# Table of distance to the site's neighbours and change in volume per atom for point defects in crystals that contain iron

The distance to the site's neighbours and change in volume per atom in this table belong to 14 point defects in crystals that contain iron and result from calculations with EAM in LAMMPS 22 Jul 2025.

| crystal | crystal structure | defect | mean distance to neighbours (Å) | change in volume (%) |
|---|---|---|---|---|
| AlFe3 | Fm-3m | 12.5% Pb | 2.667 | 3.28 |
| Fe7Co4Ni3 | P4/mmm | 14.3% Cu | 2.658 | 0.57 |
| Fe2CoNi | P4/mmm | 12.5% Au | 2.581 | 1.51 |
| FeCoNi | P3m1 | Pt-doped, cell of 27 atoms | 2.534 | 0.32 |
| Fe2PdPt | Cmmm | 25% Au | 2.650 | 0.84 |
| Fe3Co2Ni7 | Pmm2 | 7.14% Pt | 2.529 | 0.51 |
| FeCoNiPt | Pmmm | 12.5% Al | 2.613 | 1.39 |
| Fe6Co5Ni | Pmmm | 8.33% Cu | 2.482 | 0.27 |
| FeCo2Pt | C2/m | 12.5% Ni | 2.557 | −0.27 |
| FeCo2Ni | Cmmm | 12.5% Al | 2.562 | 1.21 |
| Fe2Co3Pt3 | P-4m2 | 12.5% Cu | 2.583 | −0.03 |
| FeNi2 | I4/mmm | Pt-doped, cell of 27 atoms | 2.526 | −0.13 |
| Fe | bcc | 6.25% Ni | 2.481 | −0.26 |
| Fe2Co2Ni7Pt | Pmm2 | 14.3% Cu | 2.535 | 0.52 |

Sort the table by change in volume per atom, and the distance to the site's neighbours mostly increases along with it. Fe2CoNi with 12.5% Au and Fe7Co4Ni3 with 14.3% Cu go against the tendency. The change in volume per atom of Fe2CoNi with 12.5% Au is larger (1.51 %, compared with 0.57 %), and still its distance to the site's neighbours is smaller: 2.581 Å compared with 2.658 Å.